Table of band gap, work function, density of states near the Fermi level and mean nearest-neighbour distance, films with (100) faces that contain antimony

Listed: band gap, work function, density of states near the Fermi level and mean nearest-neighbour distance of 7 films with (100) faces that contain antimony. All values were calculated with PBE in GPAW.

```
crystal         crystal structure                     film  band gap (eV)  work function (eV)  DOS within 0.2 eV of the Fermi level (states/eV per atom)  mean nearest-neighbour distance (Å)
Cu2Sb(100)                 P4/nmm                    8.1 Å            0.0               4.665                                                       0.39                                 2.56
Rh3Ge2Sb(100)                   –   9 Å, Sb at the surface            0.0               4.428                                                       0.75                                 2.52
GaSb(100)                   I-4m2                   13.9 Å            0.0               4.199                                                       0.45                                 2.84
AlSb(100)                   I-4m2                   10.9 Å            0.0               4.168                                                       0.43                                 2.88
In2BiSb(100)                    –  10 Å, Sb at the surface            0.0               4.059                                                       0.35                                 3.09
Al5Bi2Sb3(100)                  –  14 Å, Bi at the surface            0.0               4.011                                                       0.44                                 2.86
LuZrSb(100)                I4/mmm                    4.3 Å            0.0               3.679                                                       1.53                                 3.03
```

The mean nearest-neighbour distance ranges from 2.52 Å for Rh3Ge2Sb(100) to 3.09 Å for In2BiSb(100). The work function and the mean nearest-neighbour distance tend to move in opposite directions. An exception is Cu2Sb(100): its work function is larger than that of Rh3Ge2Sb(100) (4.665 eV against 4.428 eV), yet its mean nearest-neighbour distance is larger (2.56 Å against 2.52 Å).